The gap between filled and empty levels and distance to the site's neighbours of point defects in crystals that contain indium

Here we collect the gap between filled and empty levels and distance to the site's neighbours of 8 point defects in crystals that contain indium. Every value was calculated with PBEsol, using the unnamed plane-wave code.

| crystal | crystal structure | defect | gap between filled and empty levels (eV) | mean distance to neighbours (Å) |
|---|---|---|---|---|
| In6TeSe3S2 | – | I-doped, sheet, cell of 36 atoms | 0.00 | 2.99 |
| GaInTe2 | – | Hg-doped, sheet, cell of 36 atoms | 0.00 | 2.80 |
| InN | zinc blende | Ga-doped, cell of 32 atoms | 0.00 | 1.98 |
| Al2GaInO6 | Cm | Hg-doped, cell of 40 atoms | 0.04 | 2.12 |
| In2Se3 | – | As-doped, sheet, cell of 30 atoms | 0.19 | 2.70 |
| GaInSe2 | – | Pb-doped, sheet, cell of 32 atoms | 0.20 | 2.85 |
| In2CdO4 | spinel | 12.5% Ga | 0.98 | 2.04 |
| InS | – | Ga-doped, sheet, cell of 36 atoms | 1.78 | 2.42 |

We looked for a connection between the distance to the site's neighbours and the gap between filled and empty levels in these data, but there is no clear one.